For 14 crystals of space group Pm-3m the table gives densities. The numbers were calculated with LDA, run in the unnamed code. Unlike the other columns, the mean atomic mass is fixed by the formula rather than calculated.

| crystal | mean atomic mass (u) | density (g/cm³) |
|---|---|---|
| Be | 9.0 | 1.52 |
| Ca | 40.1 | 1.74 |
| Na3HSe | 29.8 | 2.89 |
| Si | 28.1 | 2.98 |
| Na3SbH | 38.3 | 3.20 |
| Br | 79.9 | 4.99 |
| Se | 79.0 | 6.15 |
| Ge | 72.6 | 6.50 |
| Cu3N | 51.2 | 6.60 |
| Mn | 54.9 | 8.23 |
| Co | 58.9 | 8.53 |
| Hf | 178.5 | 13.16 |
| Au | 197.0 | 17.23 |
| Os | 190.2 | 19.82 |

A higher mean atomic mass usually comes with a higher density here, with some exceptions. Take Br and Mn: the mean atomic mass is higher for Br (79.9 u against 54.9 u), but the density is lower (4.99 g/cm³ against 8.23 g/cm³). Why is Br less dense than Mn when its atoms are heavier? Density is mean atomic mass over volume per atom. The volume per atom of Br is 26.61 Å³, against 11.09 Å³ for Mn, and that more than cancels the extra mass. The highest density belongs to Os, at 19.82 g/cm³, and the lowest density to Be, at 1.52 g/cm³.